Using UPET with PET-OMAD-S, I calculated the bulk modulus and transverse speed of sound of 13 crystals that contain boron, as listed below.

```
crystal            bulk modulus (GPa)  transverse speed of sound (km/s)
YVB4 (Pmmm)                     192.7                               5.3
VMo2B6 (R-3m)                   246.5                               5.2
B3AsPN (P3m1)                   177.0                               5.2
B4PN3 (Cm)                      276.4                               8.4
Al2In3BN6 (P31m)                169.0                               3.7
ScAl2B5As8 (Cm)                  79.8                               3.0
NiB (Cmcm)                      270.9                               3.9
Ti3Ta3Si2B (P31m)               174.2                               3.3
Sc2TiB6 (R-3m)                  200.5                               7.1
ReB2 (P6_3/mmc)                 323.5                               4.5
Lu2HfB6 (R-3m)                  210.7                               4.1
Al5B2As7 (R3m)                   77.4                               3.2
InB2P3 (I-4m2)                  116.3                               3.9
```

The lowest bulk modulus belonged to Al5B2As7 (77.4 GPa) and the highest bulk modulus to ReB2 (323.5 GPa). Crystals with a higher bulk modulus mostly had a higher transverse speed of sound as well.

One exception was NiB: its bulk modulus was higher than that of YVB4 (270.9 GPa against 192.7 GPa), yet its transverse speed of sound was lower (3.9 km/s against 5.3 km/s). The 3 crystals that contain aluminium had a mean bulk modulus of 108.7 GPa, against 218.9 GPa for the rest.